**Values of surface energy relative to the bulk and H2, electron affinity, band gap and ionisation energy for a set of films with (11-20) faces that contain tin**

The table lists surface energy relative to the bulk and H2, electron affinity, band gap and ionisation energy for 6 films with (11-20) faces that contain tin. I calculated every value with r2SCAN, running the unnamed code.

| crystal | crystal structure | film | surface energy against bulk and H2 (J/m²) | electron affinity (eV) | band gap (eV) | ionisation energy (eV) |
|---|---|---|---|---|---|---|
| Si2GeSn(11-20) | P3m1 | 4.1 Å, H-capped | 0.2 | 2.53 | 3.081 | 5.615 |
| Si2Ge3Sn(11-20) | P3m1 | 4.1 Å, H-capped | 0.2 | 2.82 | 2.299 | 5.121 |
| SiGe3Sn2(11-20) | P3m1 | 6.3 Å, H-capped | 0.3 | 3.33 | 1.462 | 4.796 |
| Ge3Sn(11-20) | P3m1 | 8.3 Å, H-capped | 0.3 | 3.38 | 1.384 | 4.761 |
| Si3Sn(11-20) | R3m | 10.2 Å, H-capped | 0.1 | 3.51 | 1.208 | 4.720 |
| GeSn3(11-20) | P3m1 | 9.1 Å, H-capped | 0.4 | 3.76 | 1.049 | 4.805 |

In terms of band gap, the range runs from 1.049 eV for GeSn3(11-20) up to 3.081 eV for Si2GeSn(11-20). The order by electron affinity is the exact reverse of the order by band gap, for every crystal.